**Calculated degree of spin polarisation near the Fermi level and lattice parameter c of crystals of space group P-62m**

Calculated values of the degree of spin polarisation near the Fermi level and lattice parameter c are reported here for 6 crystals of space group P-62m. All calculations used PBE as implemented in VASP.

| crystal | degree of spin polarisation (%) | c (Å) |
|---|---|---|
| PrPtSn | 84.9 | 4.169 |
| VPdSi | 25.1 | 3.759 |
| VNiSi | 19.3 | 3.590 |
| VPtSi | 8.9 | 3.791 |
| Co6Si2Ge | 52.8 | 3.527 |
| Ta2MoN3 | 28.0 | 2.911 |

Of all entries, the degree of spin polarisation near the Fermi level is highest for PrPtSn, at 84.9 %, and lowest for VPtSi, at 8.9 %. Within this set, the degree of spin polarisation near the Fermi level shows no consistent dependence on the lattice parameter c. For VNiSi 19.3 %, VPdSi 25.1 %, VPtSi 8.9 %, the degree of spin polarisation near the Fermi level shows no steady trend as the varying element descends its group. For the 3 crystals that contain vanadium, the degree of spin polarisation near the Fermi level averages 17.8 %. The remaining crystals average 55.2 %.